For 8 crystals that contain nickel we compute the density of states near the Fermi level, formation energy and density with BEEF-vdW in VASP. The table gives the values.

```
crystal,structure,DOS within 0.2 eV of the Fermi level (states/eV per atom),formation energy (eV/atom),density (g/cm³)
ZrNiSi2,Pmn2_1,0.304,-0.62,5.910
HfNiSi2,Pmn2_1,0.292,-0.54,8.572
NiSi,Pnma,0.299,-0.45,5.868
NiPdGe,P4/nmm,0.189,-0.43,9.311
Ni5SiAs,P4/mmm,0.604,-0.33,7.761
Ni4Mo,I4/m,1.087,-0.07,9.276
Ni8W,I4/mmm,1.270,-0.06,10.497
NiN,zinc blende,0.955,0.53,5.848
```

Ni8W has the highest density in the table (10.497 g/cm³), and NiN has the lowest density (5.848 g/cm³). For these crystals, knowing the formation energy tells us little about the density.